Minimum direct gaps in a set of crystals that contain nitrogen

For 19 crystals that contain nitrogen, the minimum direct gaps were calculated with B3LYP, using VASP, and the results are collected in the following table. All structures were first relaxed with PBE, and the calculations were then performed on them. The mean atomic mass is not a result of the calculations. It follows directly from the chemical formula.

| crystal | minimum direct gap (eV) | mean atomic mass (u) |
|---|---|---|
| GaInN2 (P-4m2) | 1.65 | 53.14 |
| YN (rock salt) | 2.06 | 51.46 |
| Sc3InN4 (Pm-3m) | 2.24 | 38.21 |
| YN (P6_3/mmc) | 2.48 | 51.46 |
| Sc5In3N8 (Pmm2) | 2.51 | 42.58 |
| ScN (P6_3/mmc) | 2.72 | 29.48 |
| B2PN (R3m) | 2.98 | 16.65 |
| GaN (wurtzite) | 3.36 | 41.87 |
| Sc2AlN3 (P-3m1) | 3.51 | 26.49 |
| Ti2N2O (Cmc2_1) | 3.57 | 27.95 |
| Sc2InN3 (P-3m1) | 3.74 | 41.13 |
| ScInN2 (Pna2_1) | 3.75 | 46.95 |
| Al2InN3 (Cmc2_1) | 3.84 | 35.13 |
| ScN (zinc blende) | 4.06 | 29.48 |
| ScGaN2 (Pna2_1) | 4.97 | 35.67 |
| AlN (P6_3/mmc) | 5.18 | 20.49 |
| ScAl2N3 (Cm) | 5.35 | 23.49 |
| AlInN2O8 (C2) | 5.49 | 24.82 |
| ScAlN2O8 (C2) | 6.15 | 19.00 |

The minimum direct gap ranges from 1.65 eV for GaInN2 to 6.15 eV for ScAlN2O8. On the whole, the crystals with the larger minimum direct gap are those with the lower mean atomic mass.

Compare ScGaN2 with B2PN. The minimum direct gap is larger for ScGaN2 (4.97 eV, against 2.98 eV), while the mean atomic mass of ScGaN2 is higher (35.67 u, against 16.65 u). Of the crystals in the table, 6 contain aluminium. Their mean minimum direct gap is 4.92 eV, and that of the others 3.08 eV.